# Band gap and formation energy of crystals that contain calcium from calculation

We calculated the band gap and formation energy of 9 crystals that contain calcium using PBEsol as implemented in VASP 6.6.1, and the results are collected in the following table. Unlike the other columns, the mean atomic mass was obtained from the formula rather than from the calculations. Band gaps calculated with PBEsol are usually smaller than measured ones.

```
crystal	band gap (eV)	formation energy (eV/atom)	mean atomic mass (u)
Ca2AuBi (Heusler)	0.00	-0.833	121.53
CaS3 (Pmm2)	0.00	-0.909	34.06
CaCd2 (P6/mmm)	0.00	-0.343	88.30
Ca3Mg3N4 (C2)	0.74	-0.786	24.92
Ca3N2 (R-3c)	0.82	-0.892	29.65
Ca2AsCl (R-3m)	1.21	-1.676	47.63
Ca6As2I3Br3 (P-4m2)	1.29	-1.728	72.19
SrCa3Ti2Pb2O12 (P-4)	1.70	-2.484	45.50
Na2CaZrS4 (Pc)	1.72	-1.567	38.19
```

The formation energy of CaS3 (-0.909 eV/atom) is close to that of Ca3N2 (-0.892 eV/atom), yet the two differ markedly in band gap, with 0.00 eV against 0.82 eV. Across the table, the band gap generally runs opposite to the formation energy: where the formation energy is higher, the band gap is usually smaller. Not all pairs follow the trend. For Ca3Mg3N4, the formation energy is higher than for CaS3 (-0.786 eV/atom against -0.909 eV/atom), while the band gap of Ca3Mg3N4 (0.74 eV) is larger than that of CaS3 (0.00 eV).